Band gap on the k-point mesh, volume per atom and formation energy across a set of crystals that contain vanadium

None of the values in this table are measured. The band gap on the k-point mesh, volume per atom and formation energy of these 8 crystals that contain vanadium come from PBE+U calculations carried out in VASP 6.6.1. Zero stands for any gap under 0.1 eV. The mean atomic mass follows from the formula of each crystal and was not calculated.

```
crystal             gap on the k-point mesh (eV)  volume per atom (Å³)  mean atomic mass (u)  formation energy (eV/atom)
Na2VO3F (Pnma)                              3.60                  14.8                  23.4                       −2.49
VCo2P2O9 (I4cm)                             2.54                  13.4                  26.8                       −2.31
Mg2V2CoO8 (Cmce)                            2.52                  11.5                  26.0                       −2.49
Sc3VSiO9 (P6_3)                             2.28                  11.2                  25.6                       −3.31
Ba4SrV5O14 (P-3m1)                          0.83                  14.9                  46.5                       −2.85
VAg2O2F (P-1)                               0.53                  14.0                  52.9                       −1.56
VCoSnO4 (Imma)                              0.00                  12.5                  41.8                       −1.76
Ca4V3MnO13 (R3m)                            0.00                  12.1                  27.4                       −2.67
```

A larger band gap on the k-point mesh usually goes with a lower mean atomic mass in this table. This is a tendency, and it has exceptions. VCo2P2O9 and Sc3VSiO9 run against this: VCo2P2O9 has the larger band gap on the k-point mesh (2.54 eV against 2.28 eV), yet its mean atomic mass is higher (26.8 u against 25.6 u).